None of the numbers below were measured. The minimum direct gaps of these 16 crystals of four elements were calculated with LAK in VASP. The crystal structures were relaxed beforehand with PBEsol, a different method from the one used for these values. The mean atomic mass is not a calculated result. It follows directly from each crystal's formula.

```
crystal     structure  mean atomic mass (u)  minimum direct gap (eV)
NaTi2BiO6        P4mm                    42                      3.1
Zr2HfSiO8        P2/m                    43                      3.3
Zr2HfTiO8        Amm2                    45                      3.4
ZrHfGe2O8       P-4m2                    45                      4.1
BaHfAl2O6        Imm2                    47                      4.5
Hf2TiSiO8       I-4m2                    47                      4.4
K2BaSnO4         C2/m                    50                      2.4
ZrHf2SiO8       I-4m2                    50                      4.9
TaBiSb2O10       Amm2                    57                      1.7
LiHf2InO6        Pmm2                    57                      2.9
Ba2CuClO2        R-3m                    68                      2.7
AlGa2InSe6         Cm                    76                      1.4
Ba2HfPbO6      P4/mmm                    76                      1.3
BaSrHf2S6       P-6m2                    77                      0.4
Rb6CuAuO2       P-6m2                    81                      1.3
Ba2Ag2TeC       P-6m2                   105                      0.4
```

The 13 crystals that contain oxygen have a mean minimum direct gap of 3.1 eV, compared with 0.7 eV for the rest. Look down the table and a trend appears: crystals whose mean atomic mass is higher usually have a minimum direct gap that is smaller. ZrHf2SiO8 and NaTi2BiO6 go against this trend. ZrHf2SiO8 has the higher mean atomic mass (50 u against 42 u), yet its minimum direct gap is larger, at 4.9 eV against 3.1 eV.